### Computed values of Young's modulus, formation energy, minimum optical phonon frequency and maximum zone-centre phonon frequency without LO shift, crystals of space group Cmmm

This table holds the calculated Young's modulus, formation energy, minimum optical phonon frequency and maximum zone-centre phonon frequency without LO shift of 7 crystals of space group Cmmm. The calculations were done in the unnamed code at the LDA level.

```
crystal  Young's modulus (GPa)  formation energy (eV/atom)  min. optical phonon at Γ (cm⁻¹)  max. phonon at Γ, no LO shift (cm⁻¹)
TiIrO4                   270.4                     -2.2193                           -79.03                                   792
TiWO4                    302.4                     -2.7974                           138.68                                   712
ZrNb3O8                  202.7                     -3.0495                           -84.10                                   649
WMoSi4                   466.4                     -0.5171                           178.91                                   448
Al3Fe5                   332.1                     -0.3411                           148.59                                   429
Al2CoCu                  197.9                     -0.3081                           -61.27                                   425
TiTaSi2                  197.9                     -0.4543                            30.44                                   385
```

In most cases, the crystal with the higher minimum optical phonon frequency also has the higher Young's modulus. An exception: TiTaSi2 has a minimum optical phonon frequency of 30.44 cm⁻¹ and TiIrO4 one of -79.03 cm⁻¹, so the minimum optical phonon frequency of TiTaSi2 is higher. Even so, the Young's modulus of TiTaSi2 (197.9 GPa) is lower than that of TiIrO4 (270.4 GPa). Some of the phonon frequencies in the table may be negative. These are imaginary frequencies written with a minus sign, and they show that the structure is not stable as given.